# Calculated change in volume per atom, density of states near the Fermi level and distance to the site's neighbours for point defects in crystals that contain titanium

We start from a table of 14 point defects in crystals that contain titanium. The columns give the change in volume per atom, density of states near the Fermi level and distance to the site's neighbours, which were obtained from HSE12s calculations run in the unnamed plane-wave code.

```
crystal     crystal structure                      defect  change in volume (%)  DOS within 0.4 eV of the Fermi level (states/eV per atom)  mean distance to neighbours (Å)
Ti4O5                    I4/m                    6.25% Cd                   2.9                                                       0.19                            2.200
Ti2GaC               P6_3/mmc  Si-doped, cell of 32 atoms                  -0.9                                                       0.26                            2.911
Ti4AlRu5               P4/mmm                       5% Hf                   0.8                                                       0.19                            2.842
Ti2Pd                  I4/mmm  Zr-doped, cell of 27 atoms                   1.5                                                       0.55                            2.982
Ti2InN               P6_3/mmc  Cd-doped, cell of 32 atoms                   0.3                                                       0.40                            3.013
TiAg                   P4/nmm  Ta-doped, cell of 32 atoms                   0.1                                                       0.40                            2.890
TiS                   WC type  Sn-doped, cell of 36 atoms                   2.5                                                       0.19                            2.622
Ti3Au                   Pm-3n                    12.5% Ni                  -1.2                                                       0.75                            2.783
TiN                 rock salt  Ba-doped, cell of 54 atoms                   4.2                                                       0.30                            2.390
Ti3In                P6_3/mmc  Ga-doped, cell of 24 atoms                  -1.5                                                       0.73                            2.868
TiAlCu2               Heusler  Hf-doped, cell of 32 atoms                   1.3                                                       0.33                            2.681
Ba3TiTa2O9              P-3m1   S-doped, cell of 45 atoms                   2.6                                                       0.22                            2.320
TiIr3              Cu3Au type  Ta-doped, cell of 32 atoms                   0.5                                                       0.47                            2.719
Ti4Co7Ge6               Im-3m                    16.7% Sb                   4.4                                                       0.39                            2.506
```

As a rule, a larger change in volume per atom tends to come with a smaller distance to the site's neighbours in this table, though not in every case. Compare Zr-doped Ti2Pd and Ti3Au with 12.5% Ni. Zr-doped Ti2Pd has the larger change in volume per atom, 1.5 % against -1.2 %. But its distance to the site's neighbours, 2.982 Å, is larger than the 2.783 Å of Ti3Au with 12.5% Ni. Cd-doped Ti2InN and Ga-doped Ti3In also go against the tendency. The change in volume per atom of Cd-doped Ti2InN is larger (0.3 % versus -1.5 %), and still the distance to the site's neighbours of Cd-doped Ti2InN, at 3.013 Å, is larger than that of Ga-doped Ti3In, at 2.868 Å.